### Calculated lattice parameters a of crystals with the rock-salt structure

Calculations with PBE in VASP 6.6.1 gave the lattice parameters a of 7 crystals with the rock-salt structure, which are listed in the table. No calculation was needed for the mean atomic mass, which followed from the formula.

| crystal | a (Å) | mean atomic mass (u) |
|---|---|---|
| WC | 4.384 | 97.93 |
| KRu | 6.141 | 70.08 |
| TaBr | 5.428 | 130.43 |
| InP | 5.544 | 72.90 |
| GaP | 5.161 | 50.35 |
| GaSn | 5.805 | 94.22 |
| AlP | 5.068 | 28.98 |

The lattice parameter a was largest for KRu, with 6.141 Å, and smallest for WC, with 4.384 Å. The mean atomic mass and the lattice parameter a showed no evident connection across these crystals.